## Density and band gap in a set of crystals of space group P31m

The density and band gap shown below were not measured but calculated, with PBE in the unnamed plane-wave code, for 10 crystals of space group P31m. We should keep in mind that the mean atomic mass is fixed by the formula and is therefore not a calculated result.

```
crystal   density (g/cm³)  mean atomic mass (u)  band gap (eV)
B5C2                2.184                 11.15            0.0
Be5Te               3.525                 28.78            0.0
GeSn2N2             5.403                 67.61            0.0
Nb2PdSe5            3.934                 85.89            0.7
AlB2P3              2.679                 23.59            1.0
Zn5CdSe6            5.155                 76.09            1.0
Al5BAs6             3.801                 49.60            1.2
Al5GaAs6            3.847                 54.51            1.4
Al5InAs6            3.972                 58.27            1.4
YAl5N6              3.646                 25.65            3.3
```

The mean band gap is 1.7 eV for the 5 crystals that contain aluminium and 0.3 eV for the crystals that remain. Knowing the band gap of a crystal in this table does not tell us much about its density, since the two show no clear relation here.